### Crystals of three elements: calculated Young's modulus and bulk modulus

In the table that follows, each of 17 crystals of three elements is listed with its Young's modulus and bulk modulus, as calculated in the unnamed code with PBEsol.

```
crystal    structure  Young's modulus (GPa)  bulk modulus (GPa)
TaMoN2      P6_3/mmc                    637              367.29
ZrTi5N6         C2/m                    462              287.99
ScZrN2          R-3m                    422              239.61
MnFe4Co3       Im-3m                    276              216.81
Nb2SiO          Imm2                    215              206.57
TaGaN2          P3m1                    185              198.08
Al3Ni2Rh       P-3m1                    149              183.92
Ti3Nb3Si4       Amm2                    284              179.19
Sc5GaN6        P-6m2                    184              171.36
Sc3AlN4           Pm                    179              168.61
ScGaO3          C2/m                    171              153.51
ZrVF6          Fm-3m                     97               87.55
LaGaAu      P6_3/mmc                     97               80.10
KSbO2           R-3m                    100               78.67
Ga3SbAs2        Imm2                     95               61.80
CdHg2S3         Imm2                     45               60.62
Pb2SeS          P2/m                     80               56.76
```

The bulk modulus is highest for TaMoN2, at 367.29 GPa, and lowest for Pb2SeS, at 56.76 GPa. There is a general tendency for the Young's modulus to be higher in crystals whose bulk modulus is higher, even if not every pair follows it. One exception is Nb2SiO compared with Ti3Nb3Si4. Its bulk modulus of 206.57 GPa exceeds the 179.19 GPa of Ti3Nb3Si4, while its Young's modulus of 215 GPa is lower than the 284 GPa of Ti3Nb3Si4. We find another departure from the pattern in Al3Ni2Rh and Sc5GaN6. With 183.92 GPa, the bulk modulus of Al3Ni2Rh is higher than the 171.36 GPa of Sc5GaN6, and yet the Young's modulus of Al3Ni2Rh, 149 GPa, is lower than that of Sc5GaN6, 184 GPa. Taking the 6 crystals that contain nitrogen as one group, we find a mean bulk modulus of 238.82 GPa, and for all other crystals 124.14 GPa.